Table of basal-plane lattice thermal conductivity at 300 K and mean nearest-neighbour distance for crystals that contain sulfur

The table lists the basal-plane lattice thermal conductivity at 300 K and mean nearest-neighbour distance of 12 crystals that contain sulfur, calculated with PBEsol in GPAW. The mean atomic mass is simply worked out from the formula, not obtained from the calculations.

| crystal | mean atomic mass (u) | basal-plane lattice thermal conductivity at 300 K (W/(m K)) | mean nearest-neighbour distance (Å) |
|---|---|---|---|
| TlBiS2 (R-3m) | 119.4 | 1 | 2.90 |
| InTlS2 (P6_3/mmc) | 95.8 | 1 | 2.76 |
| CsNaS (P4/nmm) | 62.7 | 1 | 3.06 |
| RbNaS (P4/nmm) | 46.8 | 2 | 2.98 |
| Na4SeS (P4/mmm) | 33.8 | 3 | 2.86 |
| GeS2 (I-42d) | 45.6 | 4 | 2.24 |
| Cd2SeS (P-4m2) | 84.0 | 10 | 2.55 |
| ZnCdSeS (P3m1) | 72.2 | 10 | 2.44 |
| LiNbS2 (P6_3/mmc) | 41.0 | 22 | 2.49 |
| ZnS (P6_3mc) | 48.7 | 35 | 2.32 |
| Be2TeS (P-4m2) | 44.4 | 57 | 2.22 |
| Be2SeS (P-4m2) | 32.3 | 98 | 2.14 |

As a tendency, a larger mean nearest-neighbour distance goes with a lower basal-plane lattice thermal conductivity at 300 K. A few crystals may depart from it. An exception can be seen in LiNbS2 and GeS2. With a mean nearest-neighbour distance of 2.49 Å against 2.24 Å, LiNbS2 has the larger mean nearest-neighbour distance, and still its basal-plane lattice thermal conductivity at 300 K is higher: 22 W/(m K) against 4 W/(m K) for GeS2. GeS2 and Be2TeS have nearly the same mean nearest-neighbour distance (2.24 Å and 2.22 Å), but clearly different values of basal-plane lattice thermal conductivity at 300 K: 4 W/(m K) and 57 W/(m K).